A table of density and mean nearest-neighbour distance for crystals of space group Pmmm that contain silicon

In this section we turn to 8 crystals of space group Pmmm that contain silicon, whose density and mean nearest-neighbour distance were calculated with PBEsol using VASP 6.6.1 and are set out in the table below. The column of mean atomic masses is derived from the formulae and does not depend on the calculations.

| crystal | mean atomic mass (u) | density (g/cm³) | mean nearest-neighbour distance (Å) |
|---|---|---|---|
| ZrTa3Si4 | 93.30 | 9.695 | 2.61 |
| Ti2NbVPdSi3 | 53.78 | 6.328 | 2.58 |
| NbV3Si4 | 44.76 | 5.569 | 2.51 |
| SnSiO4 | 35.13 | 5.750 | 1.88 |
| ZrCo7Si8 | 45.53 | 6.614 | 2.36 |
| Hf2TiTaSi4 | 87.27 | 9.127 | 2.62 |
| Co3PdSi8 | 42.32 | 5.328 | 2.31 |
| Co2IrRuSi8 | 52.99 | 6.432 | 2.32 |

Comparing the mean atomic mass with the mean nearest-neighbour distance, one finds that the two mostly rise together, a higher mean atomic mass going with a larger mean nearest-neighbour distance in most of the table. The tendency does not hold everywhere. Compared with NbV3Si4, Co2IrRuSi8 has the higher mean atomic mass (52.99 u against 44.76 u) but a mean nearest-neighbour distance that is smaller, 2.32 Å against 2.51 Å. Among these crystals the mean nearest-neighbour distance is largest for Hf2TiTaSi4, at 2.62 Å, and smallest for SnSiO4, at 1.88 Å.